## Calculated values of surface energy and mean nearest-neighbour distance for films with (001) faces

Calculated surface energy and mean nearest-neighbour distance of 14 films with (001) faces are collected in the table. All values were obtained with PET-OMat-S in UPET.

```
crystal       crystal structure    film  surface energy (J/m²)  mean nearest-neighbour distance (Å)
SiO2(001)              P4_32_12   8.8 Å                   1.90                                 1.60
Ta2NbC3(001)               Immm  14.2 Å                   2.91                                 2.20
ZrHfN2(001)                Pmmn   5.5 Å                   1.41                                 2.21
MnP(001)                   Pnma   5.8 Å                   1.84                                 2.27
Fe2Ni(001)                 Cmcm   3.4 Å                   2.31                                 2.35
MnGe(001)                 P2_13   4.8 Å                   1.12                                 2.40
PdSi(001)                  Pnma  12.2 Å                   1.36                                 2.45
RhGe(001)                  Pnma  13.0 Å                   1.38                                 2.47
TiSi(001)                  Pnma  10.0 Å                   2.31                                 2.47
Ti3Te4(001)                C2/m  12.4 Å                   0.85                                 2.68
Ti(001)                     fcc   8.2 Å                   1.36                                 2.75
PdBiSb(001)                 P-1   6.3 Å                   0.25                                 2.78
Sn(001)                I4_1/amd   6.3 Å                   0.26                                 2.99
NaTl(001)                 Fd-3m  17.3 Å                   0.32                                 3.31
```

Where the surface energy is higher, the mean nearest-neighbour distance is usually smaller. The trend does not hold for TiSi(001) and ZrHfN2(001). Although the surface energy of TiSi(001) is higher (2.31 J/m² compared with 1.41 J/m²), its mean nearest-neighbour distance is larger, at 2.47 Å against 2.21 Å. Values of the surface energy lie between 0.25 J/m², for PdBiSb(001), and 2.91 J/m², for Ta2NbC3(001).